What follows is a table of 10 point defects in crystals that contain strontium with their distance to the site's neighbours and maximum atomic spin moment. None of the values is measured. All were calculated at the PBEsol level using Quantum ESPRESSO 7.5.

| crystal | crystal structure | defect | mean distance to neighbours (Å) | max. spin moment of an atom (μB) |
|---|---|---|---|---|
| SrRuO3 | Imma | 8.33% N | 1.796 | 0.77 |
| SrFeCO2 | P4/mmm | 25% N | 1.827 | 1.98 |
| Sr2NiWO6 | I4/m | 8.33% N | 1.872 | 1.29 |
| SrTiO3 | P4/mmm | 5.56% N, +1% biaxial strain in the (001) plane | 1.945 | 0.47 |
| Sr2HfRuO6 | C2/m | 16.7% N | 1.979 | 0.56 |
| Sr2ZrTiO6 | I4/m | P-doped, cell of 40 atoms | 2.398 | 0.32 |
| Sr2In2O5 | Ima2 | 10% P | 2.573 | 0.36 |
| BaSrO2 | P-6m2 | N-doped, cell of 36 atoms | 2.683 | 0.70 |
| SrF2 | fluorite | S-doped, cell of 24 atoms | 2.703 | 0.61 |
| BaSrVSbO6 | F-43m | La-doped, cell of 40 atoms | 2.755 | 1.59 |

No crystal in the table exceeds La-doped BaSrVSbO6 in distance to the site's neighbours, which reaches 2.755 Å there, and none falls below SrRuO3 with 8.33% N, at 1.796 Å. Between the distance to the site's neighbours and the maximum atomic spin moment there is no clear relation in this table. With distances to the site's neighbours of 1.796 Å and 1.827 Å, SrRuO3 with 8.33% N and SrFeCO2 with 25% N are nearly level, whereas their maximum atomic spin moments of 0.77 μB and 1.98 μB are not.